**Calculated band gaps for crystals that contain oxygen**

Listed here are 15 crystals that contain oxygen together with their band gaps. The values come from SCAN calculations run in VASP 6.6.1. These calculations start from structures that had already been relaxed with r2SCAN+rVV10. The mean atomic mass comes from the formula of each crystal rather than from the calculations. The calculations do not settle whether these crystals can all be made, and some are purely hypothetical.

| crystal | mean atomic mass (u) | band gap (eV) |
|---|---|---|
| Sn4Te2Se3S2O (Pm) | 87.26 | 0.00 |
| GeSnBr2O2 (P4mm) | 63.86 | 0.00 |
| SnPbBr2O2 (P4mm) | 86.29 | 0.00 |
| GeSnO2 (Imma) | 55.83 | 0.46 |
| CdSnO2 (Pmn2_1) | 65.78 | 0.51 |
| GeSnO2 (I4mm) | 55.83 | 0.57 |
| GeSnO2 (P4/nmm) | 55.83 | 0.88 |
| Cr2SI2O (Pmm2) | 67.64 | 1.02 |
| PbO (P4/nmm) | 111.60 | 1.32 |
| MgCdSn2O4 (P4mm) | 54.77 | 1.36 |
| Cr2SCl2O (Pmm2) | 37.16 | 1.43 |
| ZnWO4 (I4_1/a) | 52.20 | 2.32 |
| NiH2O2 (P3m1) | 18.54 | 2.41 |
| ZnSeO4 (I4_1/a) | 34.72 | 2.74 |
| B2O3 (R-3c) | 13.92 | 5.31 |

On the whole, the mean atomic mass and the band gap move in opposite directions: a higher mean atomic mass mostly goes with a smaller band gap. One exception is PbO. Its mean atomic mass of 111.60 u is higher than the 63.86 u of GeSnBr2O2, but its band gap, 1.32 eV, is larger than that of GeSnBr2O2, 0.00 eV. Of the crystals listed, 8 contain tin. Their mean band gap is 0.47 eV, compared with 2.36 eV for the others.